### Comparing crystals that contain oxygen by density, elastic constant C44 and volume per atom

In this example, VASP and HSE06 were used to calculate the density, elastic constant C44 and volume per atom for 8 crystals that contain oxygen, and the results are collected in the table below. Keep in mind that the mean atomic mass needs no calculation of this kind, since the formula already fixes it.

```
crystal                    density (g/cm³)  C44 (GPa)  volume per atom (Å³)  mean atomic mass (u)
Ba2HfTiO6 (P4mm)                       7.3      106.2                  13.6                 59.70
Ba2TiSnO6 (P4mm)                       6.6      107.3                  13.5                 53.72
Ba2ZrTiO6 (P4mm)                       6.1       98.9                  13.8                 50.97
SrTiO3 (cubic perovskite)              5.1      126.1                  11.8                 36.70
ZrSiO4 (I4_1/amd)                      4.7      111.1                  10.9                 30.55
CuScO2 (R-3m)                          4.5       19.6                  12.9                 35.12
SnO2 (I-42d)                           3.6        8.0                  23.3                 50.24
SiO2 (I-42d)                           2.1       23.4                  15.5                 20.03
```

A quick scan shows that the elastic constant C44 ranges from 8.0 GPa for SnO2 up to 126.1 GPa for SrTiO3. One trend stands out: when the volume per atom is larger, the elastic constant C44 is in most cases lower. Not every pair follows it. Compare Ba2HfTiO6 and CuScO2: the volume per atom of Ba2HfTiO6 is 13.6 Å³, that of CuScO2 is 12.9 Å³, but for the elastic constant C44 we find 106.2 GPa for Ba2HfTiO6 and 19.6 GPa for CuScO2, so the elastic constant C44 of Ba2HfTiO6 is higher. If we average separately, the 4 crystals that contain titanium reach a mean elastic constant C44 of 109.6 GPa, and the rest reach 40.5 GPa.

One caution: a calculation like this cannot show that all of these crystals can be made, and some of them exist only on paper.